Calculations with PET-OMat-S in UPET 0.3.1 yield the volume per atom and Young's modulus for 18 crystals of space group P4/mmm. These values make up the table.

```
crystal,volume per atom (Å³),Young's modulus (GPa)
La2ZnPt,25.9,39.78
CaMgSn2,25.9,47.67
Ge2TeS,24.0,76.24
NiHg2,20.4,78.12
NiIrSi4,14.4,114.18
TiAl5WMo,15.6,132.51
Al4PdIr,17.5,146.29
TiAl,16.2,157.04
TiTaCo2,13.5,166.03
CuIr2,15.5,172.96
Mn6ZnGeC2,11.1,188.40
Ga3Ni9C,11.2,190.02
Mn6SiGe,12.0,190.11
Ta3AlRu2,16.4,210.92
HfTiPd6,15.6,213.05
Re3W,15.4,219.15
Sr2ZrCrO6,13.2,220.48
ScAl2InN4,10.6,335.54
```

Among these crystals, ScAl2InN4 reaches the highest Young's modulus. The crystal with the lowest Young's modulus is La2ZnPt. Crystals with a larger volume per atom tend to have a lower Young's modulus.

One exception is Ta3AlRu2. Its volume per atom of 16.4 Å³ exceeds the 14.4 Å³ of NiIrSi4, but its Young's modulus (210.92 GPa) is higher than that of NiIrSi4 (114.18 GPa). The comparison of Re3W and Mn6ZnGeC2 likewise runs against the tendency. Re3W has a volume per atom of 15.4 Å³, which is larger than the 11.1 Å³ of Mn6ZnGeC2. Its Young's modulus of 219.15 GPa is nevertheless higher than the 188.40 GPa of Mn6ZnGeC2.